# Results for films that contain carbon: work function and density of states near the Fermi level

For 9 films that contain carbon, the table gives the work function and density of states near the Fermi level as calculated with PBEsol in GPAW. Before these calculations, the structures were relaxed with PBE.

| crystal | crystal structure | film | work function (eV) | DOS within 0.2 eV of the Fermi level (states/eV per atom) |
|---|---|---|---|---|
| WMoC2(10-10) | P-3m1 | 10.1 Å | 4.7 | 0.39 |
| MoC(11-20) | WC type | 7.3 Å | 4.3 | 0.47 |
| TaVC2(110) | P4/mmm | 10.9 Å | 4.0 | 0.54 |
| Ta2Nb3C5(001) | – | 11 Å, Ta at the surface | 3.8 | 0.40 |
| TiTaC2(110) | P4/mmm | 4.4 Å | 3.6 | 0.37 |
| ZrTaC2(110) | P4/mmm | 6.9 Å | 3.5 | 0.28 |
| Nb2VCN2(001) | I4/mmm | 6.7 Å | 3.2 | 0.63 |
| Hf2CN(010) | Pmmn | 6.9 Å | 3.0 | 0.23 |
| Ti3Si2C(100) | – | 10 Å, C at the surface | 3.0 | 0.45 |

The density of states near the Fermi level ranges from 0.23 states/eV per atom for Hf2CN(010) to 0.63 states/eV per atom for Nb2VCN2(001). In this table, the work function and the density of states near the Fermi level show no clear connection.